**Bulk modulus, volume per atom and elastic constant C44 for crystals of space group R3m**

This table holds calculated bulk modulus, volume per atom and elastic constant C44 for 17 crystals of space group R3m. The method is PBEsol, and the program is VASP.

| crystal | bulk modulus (GPa) | volume per atom (Å³) | C44 (GPa) |
|---|---|---|---|
| Mg2PCl | 32.97 | 24.8 | 10.4 |
| MnCdTeSe | 46.72 | 29.0 | 10.9 |
| CsGeI3 | 17.11 | 39.9 | 11.1 |
| MgZnCd3Te5 | 41.52 | 32.8 | 12.4 |
| HfNbC | 184.64 | 14.8 | 22.7 |
| In4SbP3 | 57.92 | 27.6 | 23.4 |
| Al3Ga2Sb4As | 55.79 | 27.7 | 27.4 |
| Al2GaIn2As5 | 63.94 | 24.9 | 29.4 |
| Ga4InSbAs4 | 61.12 | 25.0 | 31.0 |
| AlGa4Sb2As3 | 60.14 | 25.2 | 31.1 |
| AlGaSbP | 66.43 | 24.5 | 31.8 |
| Al2In3P5 | 73.73 | 23.3 | 32.0 |
| Al3In2P5 | 77.76 | 22.3 | 34.2 |
| Al5As4P | 74.98 | 22.4 | 35.7 |
| GeSn2N4 | 187.67 | 12.1 | 94.4 |
| ScAlIn2N4 | 203.87 | 11.2 | 108.7 |
| TiNb3CN3 | 307.74 | 10.4 | 208.6 |

As volume per atom rises, bulk modulus mostly falls. Against this tendency, the volume per atom of In4SbP3 exceeds that of Mg2PCl (27.6 Å³ against 24.8 Å³), while its bulk modulus is higher: 57.92 GPa against 32.97 GPa. The 3 entries that contain nitrogen average 233.09 GPa in bulk modulus, against 65.34 GPa for all other entries.

Not all of these crystals are necessarily makeable, which these calculations cannot show. Some exist only on paper.